Calculated lattice parameter a and maximum zone-centre phonon frequency without LO shift for 8 crystals of space group P6_3mc that contain sulfur are given in the table. The calculations used rev-vdW-DF2 as implemented in VASP 6.6.1.

| crystal | a (Å) | max. phonon at Γ, no LO shift (cm⁻¹) |
|---|---|---|
| SnS2 | 3.685 | 344 |
| SnS | 3.908 | 261 |
| MoSeS | 3.234 | 430 |
| GeS | 3.591 | 330 |
| BiSCl | 4.031 | 265 |
| ReTeS | 3.271 | 370 |
| WSeS | 3.235 | 409 |
| SnSeS | 3.772 | 310 |

The lattice parameter a and the maximum zone-centre phonon frequency without LO shift broadly move in opposite directions. Crystals with a larger lattice parameter a mostly have a lower maximum zone-centre phonon frequency without LO shift. An exception is SnS2: its lattice parameter a (3.685 Å) is larger than that of GeS (3.591 Å), yet its maximum zone-centre phonon frequency without LO shift (344 cm⁻¹) is higher than that of GeS (330 cm⁻¹). At the upper end of the lattice parameter a values is BiSCl with 4.031 Å. At the lower end is MoSeS with 3.234 Å.